Densities of states near the Fermi level of crystals that contain palladium

For 10 crystals that contain palladium, the densities of states near the Fermi level listed here come from calculations with rSCAN, carried out in VASP. The crystal structures used here had previously been brought to equilibrium with PBE. The mean atomic mass shown alongside follows from the formula alone and is not a calculated result.

```json
[
  {"crystal": "CoNi2Pd", "structure": "P-6m2", "DOS within 0.2 eV of the Fermi level (states/eV per atom)": 1.080, "mean atomic mass (u)": 70.7},
  {"crystal": "LiPdPt6", "structure": "P4/mmm", "DOS within 0.2 eV of the Fermi level (states/eV per atom)": 0.995, "mean atomic mass (u)": 160.5},
  {"crystal": "Co3Pd", "structure": "P-6m2", "DOS within 0.2 eV of the Fermi level (states/eV per atom)": 0.824, "mean atomic mass (u)": 70.8},
  {"crystal": "ScPd5", "structure": "F-43m", "DOS within 0.2 eV of the Fermi level (states/eV per atom)": 0.781, "mean atomic mass (u)": 96.2},
  {"crystal": "Fe3Co2Pd", "structure": "Cmmm", "DOS within 0.2 eV of the Fermi level (states/eV per atom)": 0.764, "mean atomic mass (u)": 65.3},
  {"crystal": "TiPd5", "structure": "F-43m", "DOS within 0.2 eV of the Fermi level (states/eV per atom)": 0.742, "mean atomic mass (u)": 96.7},
  {"crystal": "FePd3", "structure": "Cu3Au type", "DOS within 0.2 eV of the Fermi level (states/eV per atom)": 0.618, "mean atomic mass (u)": 93.8},
  {"crystal": "Pd3PtSi2Ge2", "structure": "Pm", "DOS within 0.2 eV of the Fermi level (states/eV per atom)": 0.284, "mean atomic mass (u)": 89.5},
  {"crystal": "PdB3P3", "structure": "Amm2", "DOS within 0.2 eV of the Fermi level (states/eV per atom)": 0.116, "mean atomic mass (u)": 33.1},
  {"crystal": "PdPb2O3", "structure": "Immm", "DOS within 0.2 eV of the Fermi level (states/eV per atom)": 0.108, "mean atomic mass (u)": 94.8}
]
```

In this set of crystals, the density of states near the Fermi level does not appear to depend in any clear way on the mean atomic mass. The 3 crystals in the table that contain cobalt have a mean density of states near the Fermi level of 0.889 states/eV per atom, compared with 0.521 states/eV per atom for the rest.